**The band gap and effective electron mass of crystals that contain hydrogen**

This table collects calculated band gap and effective electron mass for 10 crystals that contain hydrogen. The calculations were carried out in VASP with mBJ. The geometries come from an earlier relaxation with PBEsol.

| crystal | structure | band gap (eV) | electron mass (mₑ) |
|---|---|---|---|
| NaGaH4 | P4_2/nmc | 6.038 | 0.6 |
| RbNaH2O2 | Pm | 6.605 | 0.7 |
| InHF2 | P4/mmm | 4.859 | 0.5 |
| Li4H4SeSO10 | P1 | 6.925 | 2.2 |
| KMgH3 | cubic perovskite | 4.894 | 0.5 |
| Ag2H2SeO | Pm | 1.008 | 0.3 |
| NaH2N | Fddd | 5.097 | 0.6 |
| MgZnTl2H6 | Fm-3m | 1.907 | 0.3 |
| CdSnH2O4 | Pm | 2.929 | 0.4 |
| Ag2TeH2O | Pm | 0.856 | 0.3 |

Crystals whose band gap is larger mostly turn out to have a larger effective electron mass as well.